### Calculated entropy at 298 K, elastic constant C11 and density for crystals of three elements

The table below lists the entropy at 298 K, elastic constant C11 and density of 20 crystals of three elements, calculated with PET-OMAD-S in UPET 0.3.1.

```
crystal,structure,entropy at 298 K (J/(K·mol of atoms)),C11 (GPa),density (g/cm³)
LiBeAs,P4/nmm,22.68,142.2,3.57
AlBiO3,R3c,20.45,296.6,8.56
IrSbSe,P2_13,32.50,261.8,11.04
TaFeSb,half-Heusler,30.99,300.1,11.66
ZnSiO3,R-3,14.49,421.1,5.21
TaNbW2,F-43m,34.65,318.7,16.13
Ti3AlC,Pm-3m,20.82,308.2,4.27
K4CdAs2,R-3m,47.29,26.1,2.65
LiOsO3,R3c,18.49,257.1,8.43
NiSbS,P2_13,30.10,195.1,7.02
In4AsP3,I-42m,33.99,87.5,4.99
NiCuSn,I4/mmm,35.34,163.8,9.27
AlCuAg,P3m1,33.02,173.8,7.54
InB2N3,P3m1,11.16,323.1,5.68
MgAuSn,half-Heusler,39.01,104.7,8.57
SiGe2Sn,P-4m2,33.74,103.9,4.92
TiGaCu2,Heusler,34.87,141.4,7.76
MgAgSn,half-Heusler,39.83,76.8,6.23
MgSnAs2,I-42d,35.91,65.9,4.41
Ga2CdTe4,I-4,44.08,42.2,5.78
```

The highest entropy at 298 K in the table was found for K4CdAs2, at 47.29 J/(K·mol of atoms). The lowest entropy at 298 K was that of InB2N3, at 11.16 J/(K·mol of atoms). Crystals with a higher elastic constant C11 mostly had a lower entropy at 298 K, though not in every case. An exception to this was found in TaNbW2 compared with LiBeAs: 318.7 GPa against 142.2 GPa for the elastic constant C11, which is higher for TaNbW2, but 34.65 J/(K·mol of atoms) against 22.68 J/(K·mol of atoms) for the entropy at 298 K, which is higher for TaNbW2. The 3 crystals that contain oxygen had a mean entropy at 298 K of 17.81 J/(K·mol of atoms), the others one of 32.94 J/(K·mol of atoms). TaNbW2 and InB2N3 were close in elastic constant C11, at 318.7 GPa and 323.1 GPa, yet far apart in entropy at 298 K, at 34.65 J/(K·mol of atoms) and 11.16 J/(K·mol of atoms).